Table of maximum atomic spin moment and maximum gap near the Fermi level for point defects in crystals that contain oxygen

For 10 point defects in crystals that contain oxygen, the maximum atomic spin moment and maximum gap near the Fermi level were calculated with PBEsol in SIESTA and are given in the table. The crystal structures had been relaxed beforehand with a different method, PBE.

| crystal | crystal structure | defect | max. spin moment of an atom (μB) | max. gap near the Fermi level (eV) |
|---|---|---|---|---|
| KBe2BO3F2 | R32 | B vacancy, cell of 35 atoms | 0.8 | 4.8 |
| ZrHfGe2O8 | I-4 | Ga-doped, cell of 24 atoms | 0.1 | 3.8 |
| HfO2 | P4_2/nmc | Nb-doped, cell of 24 atoms | 0.8 | 3.3 |
| LuTaO4 | C2/c | Ta vacancy, cell of 23 atoms | 1.1 | 3.2 |
| Li2TaNbO6 | R3 | F interstitial, cell of 41 atoms | 0.2 | 3.1 |
| Mg2GeSnO6 | R3 | Al-doped, cell of 40 atoms | 0.1 | 3.0 |
| Si3GeO8 | Cmmm | Nb-doped, cell of 48 atoms | 0.8 | 2.1 |
| Zr3N2O3 | Cmc2_1 | 12.5% C | 0.4 | 1.8 |
| ScFe2BiO6 | R3 | Ni-doped, cell of 40 atoms | 3.7 | 0.7 |
| HfGeO4 | Cmmm | 6.25% N | 0.7 | 0.5 |

Within this table, the maximum atomic spin moment cannot be read from the maximum gap near the Fermi level.